## Shear modulus and formation energy, crystals of space group P4/mmm that contain oxygen

Shear modulus and formation energy were calculated for 13 crystals of space group P4/mmm that contain oxygen with MACE-MPA-0 in MACE and are collected below.

```
crystal,shear modulus (GPa),formation energy (eV/atom)
NaLaHf2O6,79.46,-3.42
La2YAl3O9,123.57,-3.42
YbLaTi2O6,80.59,-3.40
Ba2HfNbO6,81.14,-3.20
Ba3Hf2SnO9,91.58,-3.13
Ba2TaAlO6,96.42,-3.07
Ba2NbAlO6,92.07,-2.96
CsLuTi2O6,51.26,-2.95
Mg2HfTiO6,71.63,-2.70
SrCaCu2O4,63.49,-1.88
Ca2CuSbO4,36.88,-1.83
Ba3CaSb2O,6.58,-1.19
Pt2SeO,14.41,0.37
```

- Crystals with a higher formation energy mostly have a lower shear modulus.
- Ba2TaAlO6 and NaLaHf2O6 go against the trend. Formation energy: -3.07 eV/atom and -3.42 eV/atom. Shear modulus: 96.42 GPa and 79.46 GPa, so the shear modulus of Ba2TaAlO6 is higher.
- The highest shear modulus belongs to La2YAl3O9 (123.57 GPa) and the lowest to Ba3CaSb2O (6.58 GPa).